**Crystals of space group C222 that contain silicon: lattice parameter b, lattice parameter a and density**

The table below lists the lattice parameter b, lattice parameter a and density of 9 crystals of space group C222 that contain silicon, calculated with MACE-MPA-0+D3(BJ) in MACE.

| crystal | b (Å) | a (Å) | density (g/cm³) |
|---|---|---|---|
| TiSi2O6 | 9.4775 | 5.1634 | 2.3 |
| Si2CO6 | 8.1920 | 4.8892 | 2.6 |
| ZrSi4GeO12 | 9.3863 | 5.1659 | 2.7 |
| Si2GeO6 | 9.0577 | 5.1424 | 2.8 |
| Si2SnO6 | 9.5834 | 5.2248 | 3.1 |
| HfSi2O6 | 9.8713 | 5.1840 | 3.6 |
| Cr2MoSi6 | 7.7930 | 4.4908 | 5.6 |
| Cr2WSi6 | 7.7719 | 4.4771 | 6.9 |
| W2MoSi6 | 7.9306 | 4.5818 | 8.9 |

On the whole, crystals with a larger lattice parameter a also tend to have a larger lattice parameter b, although the trend is not without exceptions. ZrSi4GeO12 is one case that doesn't fit. Its lattice parameter a of 5.1659 Å is larger than the 5.1634 Å of TiSi2O6. Its lattice parameter b of 9.3863 Å is smaller than the 9.4775 Å of TiSi2O6. The 6 crystals that contain oxygen have a mean lattice parameter b of 9.2614 Å, while the remaining ones average 7.8318 Å. Of the crystals in the table, HfSi2O6 has the largest lattice parameter b, 9.8713 Å, and Cr2WSi6 the smallest, 7.7719 Å.